**Density, maximum zone-centre phonon frequency without LO shift and mean nearest-neighbour distance for crystals that contain lithium**

This table collects 14 crystals that contain lithium together with their density, maximum zone-centre phonon frequency without LO shift and mean nearest-neighbour distance. The values come from calculations with SevenNet-0, run in SevenNet.

| crystal | structure | density (g/cm³) | max. phonon at Γ, no LO shift (cm⁻¹) | mean nearest-neighbour distance (Å) |
|---|---|---|---|---|
| Li6Hf2Se7 | C2/c | 4.888 | 300.9 | 2.599 |
| LiAgCl2 | Pmn2_1 | 3.153 | 325.3 | 2.449 |
| LiSc2Ir | Heusler | 6.837 | 325.5 | 2.836 |
| Li2HgSiTe4 | I-42m | 5.049 | 332.2 | 2.634 |
| LiAuS2 | C2/c | 5.669 | 335.1 | 2.403 |
| K4LiF5 | R-3m | 2.476 | 396.3 | 2.564 |
| Li2Mg | cubic Laves | 1.072 | 464.0 | 2.914 |
| LiBeAs | P4/nmm | 3.458 | 490.6 | 2.452 |
| Li2ScInO4 | I-4m2 | 4.538 | 532.5 | 2.147 |
| Li3LaSeC | P3m1 | 4.331 | 574.9 | 2.374 |
| Li4FeF7 | F-43m | 2.384 | 584.5 | 1.876 |
| LiAlPb2O6 | P4/mmm | 6.321 | 643.2 | 2.261 |
| Li3N | P6/mmm | 1.289 | 789.3 | 2.026 |
| CsLiTa2O6 | Pmm2 | 5.167 | 895.2 | 1.993 |

The maximum zone-centre phonon frequency without LO shift and the mean nearest-neighbour distance tend to move in opposite directions: where the maximum zone-centre phonon frequency without LO shift is higher, the mean nearest-neighbour distance is mostly smaller. The trend is not followed by Li2Mg and LiAgCl2. The maximum zone-centre phonon frequency without LO shift of Li2Mg is higher (464.0 cm⁻¹, against 325.3 cm⁻¹ for LiAgCl2), while the mean nearest-neighbour distance of Li2Mg, at 2.914 Å, is larger than the 2.449 Å of LiAgCl2. Of all the crystals in the table, Li2Mg has the largest mean nearest-neighbour distance, 2.914 Å, and Li4FeF7 has the smallest, 1.876 Å.